# Density of states near the Fermi level, work function and maximum atomic spin moment in films that contain nickel

Below are density of states near the Fermi level, work function and maximum atomic spin moment for 7 films that contain nickel. All values come from WC calculations run in GPAW. The crystal structures had been relaxed with PBEsol before these calculations.

```
crystal         crystal structure                     film  DOS within 0.2 eV of the Fermi level (states/eV per atom)  work function (eV)  max. spin moment of an atom (μB)
FeNi(110)                       –   9 Å, Fe at the surface                                                      0.859                 4.7                               2.9
CoNi2H3(001)                    –  11 Å, Co at the surface                                                      0.713                 4.9                               1.3
MnCoNiPd(110)                Pmm2                    8.5 Å                                                      0.980                 4.8                               3.6
Fe3Ni5Ru2(110)                  –   9 Å, Ru at the surface                                                      1.353                 5.0                               2.6
Co3NiPd(001)                    –   8 Å, Ni at the surface                                                      1.336                 4.6                               1.9
CoNi(10-10)                  R-3m                    5.6 Å                                                      1.379                 4.8                               1.8
Cr5Ni2(001)                     –  10 Å, Ni at the surface                                                      1.203                 5.0                               0.4
```

The table shows no clear relation between density of states near the Fermi level and work function.